This table lists the surface energy and mean nearest-neighbour distance of 17 films that contain indium, calculated with PET-MAD-S 1.6+D3(BJ) in UPET 0.3.1.

```
crystal,crystal structure,film,surface energy (J/m²),mean nearest-neighbour distance (Å)
InSb(110),zinc blende,13.8 Å,0.58,2.8059
CuInS2(110),I-42d,7.9 Å,0.68,2.2906
Ga2InSbAs2(11-20),P3m1,4.3 Å,0.52,2.4834
Sc4InN5(100),C2/m,4.6 Å,3.92,2.0114
Sc2InN3(100),P2_1/m,11.1 Å,3.01,2.1558
Ga2InSb3(100),Imm2,6.6 Å,0.66,2.6649
Al2GaInO6(10-10),P-3m1,11.0 Å,1.46,1.8863
Al2GaIn2Sb5(100),Imm2,4.5 Å,0.57,2.6554
ScInN2(010),Pna2_1,3.5 Å,1.63,2.0219
In3As2P(100),I-4m2,8.5 Å,0.73,2.5719
Al2InBP4(11-20),P3m1,7.5 Å,0.64,2.2053
ScInCdO4(11-20),R3m,5.1 Å,1.40,2.0433
AlInP2(11-20),R3m,4.0 Å,0.79,2.3471
InAlSb2(11-20),R3m,9.1 Å,0.64,2.6884
In3SbAsP(11-20),P3m1,6.6 Å,0.69,2.6119
GaIn5P6(10-10),P31m,18.7 Å,0.81,2.4606
GaIn4As5(010),Imm2,10.8 Å,0.71,2.5586
```

Among these, Sc4InN5(100) has the highest surface energy (3.92 J/m²) and Ga2InSbAs2(11-20) has the lowest surface energy (0.52 J/m²). The surface energy and the mean nearest-neighbour distance mostly move in opposite directions, so a higher surface energy usually means a smaller mean nearest-neighbour distance. In3As2P(100) doesn't follow this tendency: its surface energy is higher than that of Al2InBP4(11-20) (0.73 J/m² against 0.64 J/m²), yet its mean nearest-neighbour distance is larger (2.5719 Å against 2.2053 Å). A further case is Ga2InSb3(100) compared with Ga2InSbAs2(11-20). With 0.66 J/m² against 0.52 J/m², the surface energy of Ga2InSb3(100) is higher, yet its mean nearest-neighbour distance is larger: 2.6649 Å for Ga2InSb3(100) and 2.4834 Å for Ga2InSbAs2(11-20). The 3 crystals that contain nitrogen have a mean surface energy of 2.85 J/m², the others one of 0.78 J/m².